Using VASP and PBEsol, we calculated the density of states near the Fermi level and distance to the site's neighbours for 9 point defects in crystals that contain tantalum, and the table shows the results.

```
crystal,crystal structure,defect,DOS within 0.4 eV of the Fermi level (states/eV per atom),mean distance to neighbours (Å)
Ta3MoS6,R3,16.7% W,0.5,2.429
Ta3BeGa,Cmmm,"Sn-doped, cell of 30 atoms",0.5,2.735
Ta3NiSi4,Pm,25% As,0.5,2.630
Ta2WMoP4,Cm,12.5% As,0.4,2.534
TaNbCN,P3m1,11.1% P,0.4,2.344
Ti3Ta3Al2C4,P3m1,16.7% V,0.4,2.024
TaC,rock salt,"Mn-doped, cell of 32 atoms",0.4,2.170
Zr2TaNbN4,Pmm2,12.5% Sc,0.3,2.261
TiTa3NbC5,R3m,11.1% Pb,0.3,2.341
```

No crystal in the table exceeds the distance to the site's neighbours of Sn-doped Ta3BeGa, at 2.735 Å, and none falls below that of Ti3Ta3Al2C4 with 16.7% V, at 2.024 Å. The density of states near the Fermi level generally follows the distance to the site's neighbours. Crystals with a larger distance to the site's neighbours mostly show a higher density of states near the Fermi level, even if not all of them do.

Compare TiTa3NbC5 with 11.1% Pb with Ti3Ta3Al2C4 with 16.7% V. TiTa3NbC5 with 11.1% Pb has a larger distance to the site's neighbours, 2.341 Å against 2.024 Å, and still its density of states near the Fermi level, at 0.3 states/eV per atom, is lower than that of Ti3Ta3Al2C4 with 16.7% V, at 0.4 states/eV per atom. Split the table in two. The 4 crystals that contain carbon average 2.220 Å in distance to the site's neighbours, the others 2.518 Å.